The density, volume per atom, formation energy and elastic constant C33 of crystals that contain oxygen, as calculated

Below are the density, volume per atom, formation energy and elastic constant C33 of 12 crystals that contain oxygen, all calculated with SevenNet-l3i5 in SevenNet 0.13.0.

| crystal | structure | density (g/cm³) | volume per atom (Å³) | formation energy (eV/atom) | C33 (GPa) |
|---|---|---|---|---|---|
| CaZnO2 | R3m | 3.77 | 15.131 | −2.03 | 162 |
| SrTiAl2O6 | P4/mmm | 4.74 | 10.000 | −2.60 | 366 |
| AlGaO3 | R-3 | 5.12 | 9.388 | −2.41 | 378 |
| LaYSc2O6 | P3m1 | 5.12 | 13.408 | −3.38 | 122 |
| SnSiO4 | P-42_1m | 5.73 | 10.178 | −2.01 | 524 |
| La2LuScO6 | R3 | 6.03 | 16.347 | −3.44 | 147 |
| LaLuAl2O6 | P-3m1 | 6.16 | 12.511 | −3.18 | 263 |
| Zn2GeSnO6 | R3 | 6.40 | 10.852 | −1.50 | 258 |
| Ba2SrSn3O9 | P-3m1 | 6.62 | 14.425 | −2.18 | 255 |
| Ba3HfSn2O9 | P-3m1 | 7.31 | 14.718 | −2.60 | 269 |
| CdBiO3 | R3 | 8.10 | 15.149 | −1.02 | 105 |
| HfO2 | rutile | 9.16 | 12.723 | −3.53 | 445 |

SnSiO4 has the highest elastic constant C33 in the table, at 524 GPa, and CdBiO3 the lowest, at 105 GPa. There is a tendency for a higher elastic constant C33 to come with a smaller volume per atom. CaZnO2 doesn't follow this. Its elastic constant C33 is higher than that of LaYSc2O6 (162 GPa against 122 GPa), yet its volume per atom, 15.131 Å³, is larger than the 13.408 Å³ of LaYSc2O6. Take Zn2GeSnO6 and Ba2SrSn3O9. Their elastic constant C33 is almost equal (258 GPa against 255 GPa), while their volume per atom differs clearly (10.852 Å³ against 14.425 Å³).